### Calculated quasiparticle mass enhancement and maximum lasting d-shell moment for crystals that contain ruthenium

With PBEsol+DMFT in w2dynamics 1.1.5 on the bands of Quantum ESPRESSO 7.5, the quasiparticle mass enhancement and maximum lasting d-shell moment were calculated for 8 crystals that contain ruthenium. The results are listed in the table. Relaxation of the structures was done beforehand, with r2SCAN. The calculations assume a paramagnet at 600 K. The mean atomic mass was not calculated here. It is given by the chemical formula alone.

| crystal | mass enhancement | mean atomic mass (u) | max. lasting moment of a d shell (μB) |
|---|---|---|---|
| PtRu (WC type) | 1.2 | 148 | 0.26 |
| RuW (Cmmm) | 1.1 | 142 | 0.02 |
| VRu (CsCl type) | 1.4 | 76 | 0.45 |
| Ru2SiGe3 (P3m1) | 1.1 | 75 | 0.12 |
| Ti3Ru (Cmcm) | 1.2 | 61 | 0.21 |
| IrRuO4 (P-42_1m) | 1.2 | 60 | 0.33 |
| K2HfRuO6 (Fm-3m) | 2.0 | 45 | 1.14 |
| Ca2LiRuO6 (I4/m) | 1.3 | 28 | 0.52 |

Crystals with a larger maximum lasting d-shell moment mostly have a larger quasiparticle mass enhancement as well. This is a tendency, not a strict rule. One exception is Ca2LiRuO6 compared with VRu: Ca2LiRuO6 has the larger maximum lasting d-shell moment of the two (0.52 μB against 0.45 μB), yet its quasiparticle mass enhancement is smaller (1.3 against 1.4). If only the 3 crystals that contain oxygen are taken, the mean quasiparticle mass enhancement is 1.5. For the others, the mean is 1.2.